For 10 iron vacancies I calculated the outward shift of the neighbours and defect formation energy with PBE, using GPAW 26.7.0. The results are in the table below.

| crystal | crystal structure | defect | mean outward shift of neighbours (Å) | defect formation energy (eV) |
|---|---|---|---|---|
| FeAs2 | Pnnm | Fe vacancy, cell of 23 atoms | -0.039 | 1.4 |
| FeSbAs | Pmn2_1 | Fe vacancy, cell of 23 atoms | -0.025 | 1.5 |
| FeTeSe | Pmn2_1 | Fe vacancy, cell of 23 atoms | 0.046 | 1.3 |
| Ga3Fe | P4_2/mnm | Fe vacancy, cell of 31 atoms | -0.048 | 1.1 |
| HfFe2 | cubic Laves | Fe vacancy, cell of 23 atoms | -0.029 | 3.0 |
| V2FePd | P4/mmm | Fe vacancy, cell of 31 atoms | -0.019 | 2.1 |
| BiFeO3 | R3c | Fe vacancy, cell of 29 atoms | 0.232 | 3.0 |
| FeTe | NiAs type | Fe vacancy, cell of 31 atoms | 0.019 | -0.4 |
| BaFe2S4 | I4/m | Fe vacancy, cell of 27 atoms | -0.065 | 3.0 |
| AlFe | CsCl type | Fe vacancy, cell of 31 atoms | -0.030 | 0.7 |

In this set, defect formation energy and outward shift of the neighbours do not seem to be related in any clear way. All defects here are neutral. Their energies refer to exchanging atoms with the pure elements.